**Elastic constant C13, elastic constant C12 and maximum zone-centre phonon frequency without LO shift across crystals of space group R-3m**

The table lists the elastic constant C13, elastic constant C12 and maximum zone-centre phonon frequency without LO shift of 17 crystals of space group R-3m, all calculated with PET-OMat-S in UPET.

```
crystal     C13 (GPa)  C12 (GPa)  max. phonon at Γ, no LO shift (cm⁻¹)
CaPd4O8          46.4       81.4                                   529
In2SeN           54.7       66.2                                   195
Sc4Ga2PtIr       75.7       85.0                                   243
Li2TaCo3O8       76.3       92.2                                   703
Ag6Au7           76.7       98.2                                   201
Ni4CuPdSn2       92.9      126.9                                   226
Cu3Pd2          104.4      104.7                                   246
Hf3Sn3N8        108.3      138.8                                   772
Ni3Cu3Si2       111.4      144.7                                   291
Zr5SiN8         114.2      135.7                                   781
Fe2Ni3O5        121.2      126.1                                   537
NiCuRu2         126.5      156.1                                   255
TaNb            149.4      209.4                                   198
NbMn            160.7      140.8                                   210
ZrTaW2Mo4       177.7      169.0                                   243
Ta2Mo3          183.0      168.5                                   237
CoCuW4          210.8      208.4                                   255
```

No crystal in the table exceeds the maximum zone-centre phonon frequency without LO shift of Zr5SiN8, and none falls below that of In2SeN. We find no clear link between the elastic constant C12 and the maximum zone-centre phonon frequency without LO shift for this set of crystals. The 3 crystals that contain oxygen have a mean maximum zone-centre phonon frequency without LO shift of 590 cm⁻¹, the others one of 311 cm⁻¹.

It remains open from these calculations whether all of the crystals can be made, since some exist only on paper.